## On the density, mean nearest-neighbour distance and band gap of crystals that contain oxygen

This section records the density, mean nearest-neighbour distance and band gap calculated for 7 crystals that contain oxygen. All values came from r2SCAN calculations carried out in VASP.

| crystal | structure | density (g/cm³) | mean nearest-neighbour distance (Å) | band gap (eV) |
|---|---|---|---|---|
| BaSc2SnO6 | P4/mmm | 5.4 | 2.1858 | 0.000 |
| La3TiAl2O9 | Cmmm | 6.5 | 2.0408 | 0.000 |
| Ti2TaIrO8 | Pmmm | 7.5 | 1.9665 | 0.000 |
| MgTaVO6 | Cm | 5.6 | 1.8159 | 2.704 |
| ZnSiO3 | R3m | 5.0 | 1.7846 | 2.806 |
| Mg3ZnO4 | P-43m | 3.6 | 1.9695 | 3.372 |
| HfO2 | P3_221 | 4.8 | 1.9366 | 4.970 |

On the whole, where the band gap was larger, the density was lower. One exception was MgTaVO6, whose band gap of 2.704 eV was larger than the 0.000 eV of BaSc2SnO6, while its density, 5.6 g/cm³, was higher than that of BaSc2SnO6, 5.4 g/cm³.